Calculations with r2SCAN in the unnamed plane-wave code gave the outward shift of the neighbours and density of states near the Fermi level listed here for 9 point defects in crystals that contain vanadium.

\begin{tabular}{lrrrr}
\hline
crystal & crystal structure & defect & mean outward shift of neighbours (Å) & DOS within 0.4 eV of the Fermi level (states/eV per atom) \\
\hline
HfTi2VO8 & Cmm2 & O vacancy (site 4 of 4), cell of 23 atoms & 0.34 & 0.10 \\
TiVCo2Si2 & Pmn2\_1 & Si-on-Co antisite (site 2 of 2), cell of 24 atoms & 0.12 & 0.63 \\
VWSi2Ge2 & Amm2 & Ge-on-V antisite, cell of 36 atoms & 0.12 & 0.29 \\
Ta3Nb4VN8 & Cm & Nb vacancy (site 3 of 4), cell of 31 atoms & 0.10 & 0.22 \\
TaVC2 & R-3m & V vacancy, cell of 27 atoms & 0.06 & 0.36 \\
TiVRuC & P-3m1 & Ti vacancy, cell of 31 atoms & 0.04 & 0.68 \\
TiVSi2 & Pmmm & Ti-on-V antisite, cell of 32 atoms & 0.04 & 0.62 \\
V5Ga2C3 & R-3m & V vacancy (site 3 of 3), cell of 39 atoms & -0.01 & 0.47 \\
V3Mo5 & Im-3m & V vacancy, cell of 31 atoms & -0.05 & 0.73 \\
\hline
\end{tabular}

The lowest density of states near the Fermi level in the table belonged to the O vacancy in HfTi2VO8 (0.10 states/eV per atom), the highest to the V vacancy in V3Mo5 (0.73 states/eV per atom). Crystals with a higher density of states near the Fermi level mostly had a smaller outward shift of the neighbours. A counterexample was the Si-on-Co antisite in TiVCo2Si2 compared with the V vacancy in TaVC2. Its density of states near the Fermi level of 0.63 states/eV per atom exceeded the 0.36 states/eV per atom of the V vacancy in TaVC2, but its outward shift of the neighbours of 0.12 Å was larger than the 0.06 Å of the V vacancy in TaVC2.